### Computed maximum shift of a host atom, outward shift of the neighbours and maximum atomic spin moment across nickel vacancies in crystals that contain oxygen

Here are maximum shift of a host atom, outward shift of the neighbours and maximum atomic spin moment for 7 nickel vacancies in crystals that contain oxygen. Every value was calculated with PBEsol, using the unnamed code.

| crystal | crystal structure | defect | max. shift of a host atom (Å) | mean outward shift of neighbours (Å) | max. spin moment of an atom (μB) |
|---|---|---|---|---|---|
| MgNiO3 | R-3 | Ni vacancy, cell of 39 atoms | 0.233 | 0.19 | 0.46 |
| TiNiO3 | R-3 | Ni vacancy, cell of 39 atoms | 0.182 | 0.12 | 1.35 |
| NiSb2O4 | P4_2/mbc | Ni vacancy, cell of 27 atoms | 0.564 | 0.19 | 1.44 |
| Na2NiO2 | Immm | Ni vacancy, cell of 34 atoms | 0.314 | 0.28 | 0.34 |
| NiWO4 | P2/c | Ni vacancy, cell of 23 atoms | 0.150 | 0.13 | 1.18 |
| ZnNi3O4 | R-3m | Ni vacancy, cell of 31 atoms | 0.216 | 0.18 | 1.33 |
| Al2NiO4 | spinel | Ni vacancy, cell of 27 atoms | 0.076 | 0.06 | 1.72 |

There is a tendency for maximum atomic spin moment and outward shift of the neighbours to move in opposite directions: where the maximum atomic spin moment is larger, the outward shift of the neighbours is usually smaller. Compare the Ni vacancy in NiSb2O4 with the Ni vacancy in NiWO4: the Ni vacancy in NiSb2O4 has the larger maximum atomic spin moment, 1.44 μB against 1.18 μB, while its outward shift of the neighbours of 0.19 Å is larger than the 0.13 Å of the Ni vacancy in NiWO4. Of all entries, the Ni vacancy in Al2NiO4 shows the largest maximum atomic spin moment, 1.72 μB, and the Ni vacancy in Na2NiO2 the smallest, 0.34 μB.